Listed below are 13 crystals that contain iron with their mean nearest-neighbour distance, density, net spin moment per atom and formation energy, as computed with optB88-vdW in SIESTA.

```
crystal     structure  mean nearest-neighbour distance (Å)  density (g/cm³)  net moment per atom (μB)  formation energy (eV/atom)
Mn2FePd        P4/mmm                               2.5304              8.6                       2.0                      0.0376
Mn2FeNi        P4/mmm                               2.4698              7.9                       1.9                      0.0544
Fe3Co3Pt2        Pmmm                               2.5802             12.0                       1.8                     -0.0968
Mn2FeCo        P4/mmm                               2.4457              8.2                       1.8                      0.0417
Fe3Co3Ni2        Pmmm                               2.4741              8.6                       1.7                     -0.0235
FeCo2Ni        P4/mmm                               2.4895              8.7                       1.6                     -0.0308
FeClO            Pmmn                               2.0768              3.7                       1.4                     -1.2108
AlFePtRh         Pmmm                               2.6586             11.1                       1.0                     -0.5636
ZnFeNi2          Pmmm                               2.4950              8.6                       0.9                     -0.1686
MgZnFe2F10         C2                               1.9392              3.7                       0.7                     -2.6812
FeCoO4           P2/m                               1.8802              5.0                       0.5                     -1.3061
Cr3Fe2O8          R3m                               1.9097              4.7                       0.4                     -1.9429
FeCl2            Pnn2                               2.4421              3.5                       0.0                     -0.9883
```

Of the crystals listed, Mn2FePd has the largest net spin moment per atom (2.0 μB) and FeCl2 the smallest (0.0 μB). In general, the net spin moment per atom is larger where the formation energy is higher.

FeCl2 and MgZnFe2F10 are one exception. FeCl2 has the higher formation energy of the two, -0.9883 eV/atom compared with -2.6812 eV/atom, while its net spin moment per atom, 0.0 μB, is smaller than that of MgZnFe2F10, 0.7 μB. The 3 crystals in the table that contain manganese differ in mean net spin moment per atom from the others: 1.9 μB compared with 1.0 μB.